### Mean nearest-neighbour distance, density of states near the Fermi level and energy above the bulk for a set of sheets that contain titanium

The table lists mean nearest-neighbour distance, density of states near the Fermi level and energy above the bulk for 8 sheets that contain titanium, calculated with LDA in CP2K.

```
crystal,form,mean nearest-neighbour distance (Å),DOS within 0.2 eV of the Fermi level (states/eV per atom),energy above the bulk (J/m²)
Ti2Te2C,2 layers,2.3456,0.960,0.28
TiCdNiTe4,single layer,2.7031,0.760,0.29
TiVMo2Te8,single layer,2.6983,0.564,0.38
TiTe2,3 layers,2.7285,0.473,0.35
TiSe2,2 layers,2.5142,0.282,0.31
TiSeS,5 layers,2.4227,0.256,0.31
TiS2,5 layers,2.3816,0.210,0.40
TiSnSe4,single layer,2.5639,0.209,0.23
```

TiS2 has the highest energy above the bulk in the table (0.40 J/m²), and TiSnSe4 has the lowest energy above the bulk (0.23 J/m²). A plot of density of states near the Fermi level against energy above the bulk for these crystals would show scatter rather than a trend. The 3 crystals that contain selenium have a mean energy above the bulk of 0.28 J/m², the others one of 0.34 J/m².